# Films with (11-20) faces that contain carbon: mean nearest-neighbour distance, electron affinity and ionisation energy

The table lists the mean nearest-neighbour distance, electron affinity and ionisation energy of 9 films with (11-20) faces that contain carbon. All values were calculated with PBE in GPAW 26.7.0.

<table>
<tr><th>crystal</th><th>crystal structure</th><th>film</th><th>mean nearest-neighbour distance (Å)</th><th>electron affinity (eV)</th><th>ionisation energy (eV)</th></tr>
<tr><td>Rb2PtC2(11-20)</td><td>P-3m1</td><td>5.5 Å</td><td>2.085</td><td>0.670</td><td>1.2</td></tr>
<tr><td>Rb4AuIrC4(11-20)</td><td>P-3m1</td><td>8.3 Å</td><td>2.116</td><td>1.963</td><td>2.2</td></tr>
<tr><td>Li3LaSeC(11-20)</td><td>P3m1</td><td>6.1 Å</td><td>2.241</td><td>2.186</td><td>3.1</td></tr>
<tr><td>GeSn2C(11-20)</td><td>P3m1</td><td>7.9 Å</td><td>2.291</td><td>4.090</td><td>4.5</td></tr>
<tr><td>Al2CS(11-20)</td><td>R3m</td><td>8.6 Å</td><td>2.017</td><td>3.982</td><td>4.6</td></tr>
<tr><td>In2TeC(11-20)</td><td>R3m</td><td>6.0 Å</td><td>2.354</td><td>4.350</td><td>4.6</td></tr>
<tr><td>ZnGeSeC(11-20)</td><td>R3m</td><td>5.3 Å</td><td>2.000</td><td>4.335</td><td>4.7</td></tr>
<tr><td>SiSnC2(11-20)</td><td>R3m</td><td>5.0 Å</td><td>1.851</td><td>4.596</td><td>4.8</td></tr>
<tr><td>MoSi3C4(11-20)</td><td>P3m1</td><td>6.2 Å</td><td>1.841</td><td>4.792</td><td>4.9</td></tr>
</table>

The electron affinity and the ionisation energy tend to rise together. There may be exceptions. Not every pair follows the trend. For GeSn2C(11-20), the electron affinity is 4.090 eV and the ionisation energy is 4.5 eV. For Al2CS(11-20), they are 3.982 eV and 4.6 eV. So GeSn2C(11-20) has the larger electron affinity but the lower ionisation energy. No crystal in the table has an ionisation energy above that of MoSi3C4(11-20), which is 4.9 eV. No crystal has one below that of Rb2PtC2(11-20), which is 1.2 eV.